Listed below are 8 crystals that contain gallium with their volume per atom, Young's modulus and bulk modulus. All values were calculated with PBE+D3(BJ) in the unnamed code.

\begin{tabular}{lrrrr}
\hline
crystal & structure & volume per atom (Å³) & Young's modulus (GPa) & bulk modulus (GPa) \\
\hline
Ga3InSeS3 & P3m1 & 23.448 & 48 & 32 \\
GaInTe2 & P6\_3mc & 32.583 & 37 & 24 \\
GaS & NiAs type & 17.845 & 111 & 71 \\
Ga4Te3Se & P-6m2 & 28.641 & 42 & 27 \\
GaAgO2 & P4/mmm & 12.902 & 67 & 111 \\
GaTlS2 & P-6m2 & 24.538 & 42 & 30 \\
GaSe & P-6m2 & 24.445 & 48 & 31 \\
Ga3InSe2S2 & P3m1 & 24.213 & 46 & 31 \\
\hline
\end{tabular}

Where the volume per atom is larger, the bulk modulus is mostly lower. For the 4 crystals that contain selenium, the mean bulk modulus is 30 GPa. For the remaining ones, it is 59 GPa. Of all crystals listed, GaAgO2 has the highest bulk modulus, at 111 GPa, and GaInTe2 the lowest, at 24 GPa.